Density of states near the Fermi level and substitution energy, magnesium-doped crystals

Entries: 20 magnesium-doped crystals. For each, density of states near the Fermi level and substitution energy as calculated with PBEsol (unnamed code).

| crystal | crystal structure | defect | DOS within 0.4 eV of the Fermi level (states/eV per atom) | substitution energy (eV) |
|---|---|---|---|---|
| Hf2Mn | Fd-3m | Mg-doped, cell of 24 atoms | 0.98 | 1.75 |
| MnCrAs | P4/nmm | Mg-doped, cell of 24 atoms | 0.83 | 0.08 |
| LaAg2 | Imma | Mg-doped, cell of 24 atoms | 0.79 | 0.19 |
| TiAl | C2/m | Mg-doped, cell of 36 atoms | 0.66 | 0.97 |
| CaNbPd6 | P4/mmm | Mg-doped, cell of 32 atoms | 0.51 | 0.04 |
| LiNi2P2 | I4/mmm | Mg-doped, cell of 25 atoms | 0.49 | 0.12 |
| ZrAg5 | P4/mmm | Mg-doped, cell of 24 atoms | 0.49 | −0.23 |
| Ta2AgSb3 | P-4m2 | Mg-doped, cell of 24 atoms | 0.48 | −0.32 |
| MnAl2FeRh4 | P4/mmm | Mg-doped, cell of 32 atoms | 0.48 | −0.80 |
| Ti2InC | P6_3/mmc | Mg-doped, cell of 32 atoms | 0.42 | 0.82 |
| In2Pt | antifluorite | Mg-doped, cell of 24 atoms | 0.40 | −0.34 |
| MoP | WC type | Mg-doped, cell of 36 atoms | 0.39 | 1.83 |
| TiSi2 | Fddd | Mg-doped, cell of 36 atoms | 0.38 | 3.07 |
| Zn3Pt3Ge2 | Pm | Mg-doped, cell of 32 atoms | 0.32 | −0.55 |
| MnB2 | P6/mmm | Mg-doped, cell of 24 atoms | 0.30 | 1.28 |
| LiHg3 | P6_3/mmc | Mg-doped, +1.2% biaxial strain in the (0001) plane, cell of 24 atoms | 0.28 | 0.29 |
| Ag | P6_3/mmc | Mg-doped, cell of 48 atoms | 0.26 | −0.67 |
| Pd5GeSn | P4/mmm | Mg-doped, cell of 28 atoms | 0.26 | 0.06 |
| GaCuTe2 | R3m | Mg-doped, cell of 28 atoms | 0.21 | −0.84 |
| WSi2 | I4/mmm | Mg-doped, cell of 48 atoms | 0.21 | 3.07 |

The 3 crystals that contain titanium average 1.62 eV in substitution energy. The others average 0.29 eV. In this set, density of states near the Fermi level does not follow substitution energy in any clear way.

Defect energies: neutral defects, atoms exchanged with the pure elements.